The following table lists 15 crystals of three elements together with their formation energies, values that were obtained from r2SCAN calculations carried out in VASP. The mean atomic mass requires no calculation, since it is fixed by the chemical formula alone.

```
crystal	structure	mean atomic mass (u)	formation energy (eV/atom)
ScPtSb	half-Heusler	120.60	-1.319
Mg2Sc6O	Fm-3m	37.15	-0.721
K4ZnBi2	C222_1	91.39	-0.487
AlAgGe	half-Heusler	69.16	0.145
Ti2SiC	Pmc2_1	33.96	-0.544
HfTaC2	Pm	95.87	-0.993
ZnCd2Te3	Pm	112.17	-0.553
Mg3Te2Se	C2/m	67.85	-1.112
W7MoN8	Imm2	93.43	-0.303
ZrW3Si8	Amm2	72.29	-0.054
Ru3WO8	P2/m	51.25	-1.472
LaAlSi2	P-3m1	55.52	-0.567
ZrNb5N6	R32	53.32	-1.443
V2Ru3Ge2	R3m	78.62	-0.414
VNi4Mo	Pmmn	63.61	-0.143
```

For the crystals considered here, knowing the mean atomic mass says little about the formation energy, as no consistent relation between them can be seen.